Point defects in crystals that contain tungsten and their computed change in volume per atom and distance to the site's neighbours

For 9 point defects in crystals that contain tungsten, we calculated change in volume per atom and distance to the site's neighbours with rev-vdW-DF2 as implemented in CP2K, and the results are collected below.

```json
[
  {"crystal": "TaWSe2S2", "crystal structure": "P-6m2", "defect": "Bi-doped, cell of 24 atoms", "change in volume (%)": 1.77, "mean distance to neighbours (Å)": 2.969},
  {"crystal": "WSnTe4", "crystal structure": "P-6m2", "defect": "25% Sb", "change in volume (%)": -4.08, "mean distance to neighbours (Å)": 2.806},
  {"crystal": "W3MoSi4Ge4", "crystal structure": "I4mm", "defect": "25% In", "change in volume (%)": 5.52, "mean distance to neighbours (Å)": 2.805},
  {"crystal": "WSi2", "crystal structure": "I4/mmm", "defect": "Ce-doped, cell of 27 atoms", "change in volume (%)": 5.75, "mean distance to neighbours (Å)": 2.792},
  {"crystal": "HfWS4", "crystal structure": "P-6m2", "defect": "25% P", "change in volume (%)": -1.43, "mean distance to neighbours (Å)": 2.728},
  {"crystal": "TaWS4", "crystal structure": "P-6m2", "defect": "Sb-doped, cell of 24 atoms", "change in volume (%)": 4.14, "mean distance to neighbours (Å)": 2.610},
  {"crystal": "W4SeS7", "crystal structure": "P3m1", "defect": "14.3% Cl", "change in volume (%)": 0.65, "mean distance to neighbours (Å)": 2.590},
  {"crystal": "TaWSeS3", "crystal structure": "P3m1", "defect": "As-doped, cell of 24 atoms", "change in volume (%)": 0.59, "mean distance to neighbours (Å)": 2.560},
  {"crystal": "WB2", "crystal structure": "P6_3/mmc", "defect": "12.5% C", "change in volume (%)": -0.03, "mean distance to neighbours (Å)": 1.689}
]
```

Looking at the distance to the site's neighbours, Bi-doped TaWSe2S2 sits at the top with 2.969 Å, while WB2 with 12.5% C is at the bottom with 1.689 Å. The distance to the site's neighbours and the change in volume per atom appear to vary independently across this table. For WSnTe4 with 25% Sb the distance to the site's neighbours is 2.806 Å, for W3MoSi4Ge4 with 25% In it is 2.805 Å, which is nearly the same. The change in volume per atom, however, is -4.08 % for WSnTe4 with 25% Sb and 5.52 % for W3MoSi4Ge4 with 25% In.